The table below lists the volume per atom and maximum zone-centre phonon frequency without LO shift of 8 crystals that contain germanium, calculated with PBEsol in VASP. The mean atomic mass in the table is not a result of the calculations but follows directly from the formula.

```json
[
  {"crystal": "Ge3SnO8 (Immm)", "mean atomic mass (u)": 39, "volume per atom (Å³)": 10.13, "max. phonon at Γ, no LO shift (cm⁻¹)": 819},
  {"crystal": "Co4SiGe3 (R3)", "mean atomic mass (u)": 60, "volume per atom (Å³)": 11.63, "max. phonon at Γ, no LO shift (cm⁻¹)": 397},
  {"crystal": "Sc2SiGeO7 (Cm)", "mean atomic mass (u)": 28, "volume per atom (Å³)": 11.95, "max. phonon at Γ, no LO shift (cm⁻¹)": 1072},
  {"crystal": "Ni2SiGe (Pmm2)", "mean atomic mass (u)": 55, "volume per atom (Å³)": 12.07, "max. phonon at Γ, no LO shift (cm⁻¹)": 366},
  {"crystal": "LiGePO4 (I-4)", "mean atomic mass (u)": 25, "volume per atom (Å³)": 13.48, "max. phonon at Γ, no LO shift (cm⁻¹)": 959},
  {"crystal": "Ru2Ge3 (I4/mmm)", "mean atomic mass (u)": 84, "volume per atom (Å³)": 14.31, "max. phonon at Γ, no LO shift (cm⁻¹)": 239},
  {"crystal": "GeO2 (P6_322)", "mean atomic mass (u)": 35, "volume per atom (Å³)": 17.59, "max. phonon at Γ, no LO shift (cm⁻¹)": 1055},
  {"crystal": "Si7Ge (I-42m)", "mean atomic mass (u)": 34, "volume per atom (Å³)": 20.35, "max. phonon at Γ, no LO shift (cm⁻¹)": 500}
]
```

For these crystals, knowing the mean atomic mass tells us little about the volume per atom, since the two are not clearly related here. The volume per atom is largest for Si7Ge, where it reaches 20.35 Å³, and smallest for Ge3SnO8, where it comes to 10.13 Å³.